## Table of mean nearest-neighbour distance and surface energy for films with (0001) faces

Listed below are 15 films with (0001) faces together with their mean nearest-neighbour distance and surface energy. All values were calculated with LDA using VASP 6.6.1.

| crystal | crystal structure | film | mean nearest-neighbour distance (Å) | surface energy (J/m²) |
|---|---|---|---|---|
| Ni3Sn(0001) | P6_3/mmc | 8.4 Å | 2.485 | 1.80 |
| Ag(0001) | P6_3/mmc | 16.3 Å | 2.823 | 1.16 |
| Al2O3(0001) | R-3c | 10.8 Å | 1.797 | 2.08 |
| Ti3Sn(0001) | P6_3/mmc | 9.4 Å | 2.743 | 1.80 |
| Si3N4(0001) | P6_3/m | 5.8 Å | 1.656 | 3.03 |
| Bi(0001) | R-3m | 19.2 Å | 3.054 | 0.37 |
| Pb(0001) | hcp | 11.7 Å | 3.367 | 0.39 |
| In3Ni2(0001) | P-3m1 | 10.5 Å | 2.592 | 1.30 |
| TaSi(0001) | P6_3/mmc | 9.8 Å | 2.448 | 1.52 |
| WSi2(0001) | P6_222 | 11.0 Å | 2.483 | 2.28 |
| Sb(0001) | R-3m | 18.4 Å | 2.913 | 0.36 |
| Al3Ni2(0001) | P-3m1 | 14.8 Å | 2.394 | 1.91 |
| Ag3AuS2(0001) | R32 | 8.2 Å | 2.323 | 0.91 |
| GeO2(0001) | P3_221 | 5.6 Å | 1.694 | 1.98 |
| MgSnO3(0001) | R-3 | 4.6 Å | 1.922 | 1.12 |

When the crystals are compared by mean nearest-neighbour distance, those with the larger values are mostly found to have a lower surface energy. This does not hold for every pair. Ti3Sn(0001) has a larger mean nearest-neighbour distance than Ag3AuS2(0001) (2.743 Å against 2.323 Å), but a higher surface energy (1.80 J/m² against 0.91 J/m²). Of all crystals in the table, Si3N4(0001) has the smallest mean nearest-neighbour distance (1.656 Å) and Pb(0001) the largest (3.367 Å).